We start from a table of 9 crystals with the Heusler structure. The columns give the elastic constant C44, shear modulus and Debye temperature, which were obtained from optB88-vdW calculations run in VASP 6.6.1.

| crystal | C44 (GPa) | shear modulus (GPa) | elastic Debye temperature (K) |
|---|---|---|---|
| TaW2Mo | 100.27 | 110.40 | 342 |
| TaAlRu2 | 122.93 | 128.98 | 452 |
| Mg2AuAs | 20.53 | 28.45 | 252 |
| TiTaW2 | 60.20 | 58.77 | 261 |
| Al2CoPt | 96.77 | 70.34 | 381 |
| NbAlRu2 | 107.76 | 114.53 | 481 |
| Al2CoNi | 120.38 | 59.28 | 460 |
| Li2TiAl | 72.34 | 45.18 | 570 |
| TaNbW2 | 68.96 | 80.23 | 295 |

There is a clear tendency here: where the shear modulus is higher, the elastic constant C44 is usually higher too. A departure from this is found for TaW2Mo and Al2CoNi. Although the shear modulus of TaW2Mo is higher (110.40 GPa versus 59.28 GPa), its elastic constant C44 is lower (100.27 GPa versus 120.38 GPa). The highest shear modulus in the table belongs to TaAlRu2 (128.98 GPa). The lowest belongs to Mg2AuAs (28.45 GPa).